## A look at outward shift of the neighbours, maximum shift of a host atom and defect formation energy across point defects in crystals that contain molybdenum

Below you'll find the outward shift of the neighbours, maximum shift of a host atom and defect formation energy of 11 point defects in crystals that contain molybdenum. Everything was calculated in UPET at the PET-OMAD-S level.

| crystal | crystal structure | defect | mean outward shift of neighbours (Å) | max. shift of a host atom (Å) | defect formation energy (eV) |
|---|---|---|---|---|---|
| MoSiC2 | P-4m2 | Si-on-Mo antisite, cell of 32 atoms | -0.107 | 0.14 | -1.35 |
| VMoN2 | P-3m1 | V-on-Mo antisite, cell of 36 atoms | -0.042 | 0.04 | -1.21 |
| WMo3 | R-3m | Mo-on-W antisite, cell of 32 atoms | -0.002 | 0.00 | 0.01 |
| TiMoC | P3m1 | Mo-on-Ti antisite, cell of 27 atoms | 0.024 | 0.02 | 1.02 |
| Al5Mo | R-3c | Mo vacancy, cell of 47 atoms | -0.004 | 0.09 | 1.62 |
| ReMo3 | P4/mmm | Mo vacancy (next to 4 Mo and 4 Re), cell of 31 atoms | -0.033 | 0.04 | 2.46 |
| RuMo | WC type | Mo vacancy, cell of 35 atoms | -0.041 | 0.06 | 2.68 |
| TaPt4MoSi6 | Pm | Si vacancy (site 1 of 6), cell of 23 atoms | -0.038 | 0.14 | 2.72 |
| V3Mo5 | Im-3m | V vacancy, cell of 31 atoms | -0.023 | 0.02 | 3.40 |
| WMo | P4/mmm | Mo vacancy, +0.75% biaxial strain in the (001) plane, cell of 31 atoms | -0.027 | 0.04 | 3.54 |
| ZrMo2 | I4_1/amd | Zr vacancy, −0.8% biaxial strain in the (001) plane, cell of 23 atoms | -0.006 | 0.03 | 4.83 |

Crystals with a larger maximum shift of a host atom mostly have a smaller outward shift of the neighbours. It doesn't hold for the Mo vacancy in Al5Mo compared with the V-on-Mo antisite in VMoN2. Its maximum shift of a host atom is larger (0.09 Å against 0.04 Å), yet its outward shift of the neighbours, at -0.004 Å, is larger than that of the V-on-Mo antisite in VMoN2, at -0.042 Å. The defects here are neutral, and their energies are for atoms exchanged with the pure elements.